### Table of density, band gap, mean nearest-neighbour distance and formation energy for crystals of space group R-3m that contain iodine

Calculated values only: density, band gap, mean nearest-neighbour distance and formation energy of 10 crystals of space group R-3m that contain iodine, obtained with VASP at the r2SCAN level.

\begin{tabular}{lrrrr}
\hline
crystal & density (g/cm³) & band gap (eV) & mean nearest-neighbour distance (Å) & formation energy (eV/atom) \\
\hline
Cu2H3IO3 & 4.7 & 0.0 & 1.369 & -0.7588 \\
Li4IN & 3.0 & 2.2 & 2.159 & -0.7976 \\
KICl2 & 3.0 & 2.4 & 2.781 & -1.2492 \\
Ga4I7 & 4.3 & 1.1 & 2.787 & -0.5455 \\
RbICl2 & 3.5 & 2.4 & 2.810 & -1.3040 \\
Pb2IN & 8.9 & 0.0 & 2.824 & 0.0523 \\
CsICl2 & 3.8 & 2.6 & 2.833 & -1.3692 \\
Sr2IN & 4.8 & 2.3 & 2.865 & -1.3843 \\
Ca2PI & 3.3 & 2.0 & 2.991 & -1.6923 \\
KNaI2 & 3.4 & 4.5 & 3.333 & -1.7047 \\
\hline
\end{tabular}

Crystals with a higher formation energy mostly have a smaller mean nearest-neighbour distance, though not in every case. Compare Pb2IN with Li4IN. The formation energy of Pb2IN is 0.0523 eV/atom, that of Li4IN -0.7976 eV/atom, and yet the mean nearest-neighbour distance of Pb2IN (2.824 Å) is larger than that of Li4IN (2.159 Å). At 3.333 Å, the mean nearest-neighbour distance of KNaI2 is the largest in the set, while Cu2H3IO3 sits at the bottom with 1.369 Å.